Summary of shear modulus, longitudinal speed of sound and minimum optical phonon frequency across crystals of three elements

You'll find 8 crystals of three elements listed below together with their shear modulus, longitudinal speed of sound and minimum optical phonon frequency, each calculated with SevenNet-0 using SevenNet 0.13.0.

| crystal | structure | shear modulus (GPa) | longitudinal speed of sound (km/s) | min. optical phonon at Γ (cm⁻¹) |
|---|---|---|---|---|
| TiGa3N4 | Pm-3m | 110.06 | 7.404 | 115 |
| Ni6Si2Ge | P-62m | 42.95 | 5.584 | 107 |
| CoNiRu | Cm | 59.73 | 5.505 | 86 |
| Zn2CuO3 | Cm | 26.81 | 5.462 | 55 |
| Hf3Ge3N8 | R3 | 40.05 | 5.295 | 76 |
| Zr10Al3Sn3 | P-62m | 31.11 | 4.670 | 51 |
| Sr3InO | Pm-3m | 23.18 | 4.126 | 77 |
| LiTlF4 | R-3m | 13.80 | 3.519 | -163 |

TiGa3N4 has the highest minimum optical phonon frequency in the table, at 115 cm⁻¹, and LiTlF4 the lowest, at -163 cm⁻¹. On the whole, crystals with a higher minimum optical phonon frequency also have a higher longitudinal speed of sound, though not without exceptions. Take Sr3InO and Zn2CuO3, which do not fit: the minimum optical phonon frequency of Sr3InO is higher (77 cm⁻¹, against 55 cm⁻¹ for Zn2CuO3), whilst its longitudinal speed of sound is lower (4.126 km/s, against 5.462 km/s).

Imaginary phonon frequencies are given as negative numbers in the table. A negative value therefore means the structure isn't stable in this form.